The table lists density, volume per atom, maximum atomic spin moment and formation energy for 6 crystals of space group P4/mmm. We compute all values with r2SCAN in VASP.

```
crystal,density (g/cm³),volume per atom (Å³),max. spin moment of an atom (μB),formation energy (eV/atom)
Ba2TaRuO6,8.1,13.437,0.8,-2.75
Al6CoAg4Pt,7.8,15.043,0.9,-0.26
Ba2TiRuO6,6.7,12.841,1.4,-2.76
Sr3HfMn2O9,6.4,12.056,2.8,-2.95
MnFe2PdPt2,12.9,14.220,4.0,-0.36
TaFePb2O6,9.6,12.863,4.1,-2.04
```

The table shows the formation energy mostly following the volume per atom: larger volume per atom, higher formation energy. Compare Ba2TaRuO6 with TaFePb2O6: the volume per atom of Ba2TaRuO6 is larger (13.437 Å³ against 12.863 Å³), and still its formation energy is lower, at −2.75 eV/atom against −2.04 eV/atom.

These results do not settle whether all the crystals can be made. A few of them exist only on paper.